### A survey of transverse speed of sound, mean nearest-neighbour distance and Poisson's ratio in crystals that contain tantalum

The table summarizes SevenNet-0+D3(BJ) results from SevenNet for the transverse speed of sound, mean nearest-neighbour distance and Poisson's ratio of 9 crystals that contain tantalum. The mean atomic mass is included for reference. It follows from the formula and is not an outcome of the calculations.

\begin{tabular}{lrrrr}
\hline
crystal & mean atomic mass (u) & transverse speed of sound (km/s) & mean nearest-neighbour distance (Å) & Poisson's ratio \\
\hline
YTaO4 (P2\_1) & 55.6 & 3.14 & 2.05 & 0.29 \\
MgZrTa2O8 (Cm) & 50.5 & 2.20 & 1.96 & 0.35 \\
ScTaPb2O6 (Amm2) & 73.6 & 2.30 & 2.06 & 0.32 \\
ScTaO4 (P2\_1) & 48.3 & 3.48 & 2.03 & 0.29 \\
TaIn2SbO8 (Cm) & 55.0 & 2.17 & 2.00 & 0.34 \\
Y2TaNbO8 (P2) & 48.3 & 3.13 & 1.99 & 0.31 \\
YScTaNbO8 (P2) & 44.6 & 2.77 & 1.98 & 0.33 \\
TaNb5O15 (P1) & 42.2 & 2.88 & 1.93 & 0.31 \\
SrHfTaNbO8 (Cm) & 55.7 & 2.17 & 1.98 & 0.31 \\
\hline
\end{tabular}

In this set the Poisson's ratio and the transverse speed of sound pull in opposite directions: where the Poisson's ratio is higher, the transverse speed of sound is mostly lower. Not every crystal follows this pattern. Compare YScTaNbO8 and SrHfTaNbO8, whose Poisson's ratio values are 0.33 and 0.31, respectively. Although the Poisson's ratio of YScTaNbO8 is higher, its transverse speed of sound (2.77 km/s) is higher than that of SrHfTaNbO8 (2.17 km/s).